For 14 films that contain gallium, the mean nearest-neighbour distance and surface energy were calculated with PET-OMat-S using UPET. The results are tabulated below.

| crystal | crystal structure | film | mean nearest-neighbour distance (Å) | surface energy (J/m²) |
|---|---|---|---|---|
| Ga2Ni3Sn2(001) | C2/m | 4.9 Å | 2.464 | 0.73 |
| Al2Ga2SbAs3(11-20) | R3m | 8.3 Å | 2.492 | 0.55 |
| Sc2GaN3(10-10) | P-3m1 | 8.2 Å | 2.037 | 2.48 |
| AlGaIn2Sb4(010) | Cm | 4.5 Å | 2.700 | 0.35 |
| GaIn3N4(010) | Cm | 8.7 Å | 2.038 | 1.25 |
| LiGaTe2(11-20) | R3m | 6.5 Å | 2.589 | 0.20 |
| SrGa2In2(010) | Imm2 | 9.8 Å | 2.901 | 0.45 |
| GaAgTe2(110) | I-42d | 8.9 Å | 2.655 | 0.22 |
| Ga3Fe(001) | P4_2/mnm | 9.9 Å | 2.418 | 1.51 |
| AlGaNiRu(110) | P4mm | 8.4 Å | 2.507 | 1.60 |
| Ga2AuBi3(11-20) | P6/mmm | 10.9 Å | 2.946 | 0.20 |
| Ga2SeS(100) | Pmn2_1 | 9.3 Å | 2.340 | 0.46 |
| Ga2AsP(100) | P-4m2 | 5.9 Å | 2.410 | 0.67 |
| Sc3GaN4(100) | I4/mmm | 11.2 Å | 2.172 | 0.99 |

Of all entries, Ga2AuBi3(11-20) gave the largest mean nearest-neighbour distance (2.946 Å) and Sc2GaN3(10-10) the smallest (2.037 Å). Crystals with a higher surface energy mostly had a smaller mean nearest-neighbour distance. An exception appeared between AlGaNiRu(110) and Ga2SeS(100). The surface energy was 1.60 J/m² for AlGaNiRu(110) and 0.46 J/m² for Ga2SeS(100), but the mean nearest-neighbour distance was 2.507 Å and 2.340 Å, so the mean nearest-neighbour distance of AlGaNiRu(110) was larger.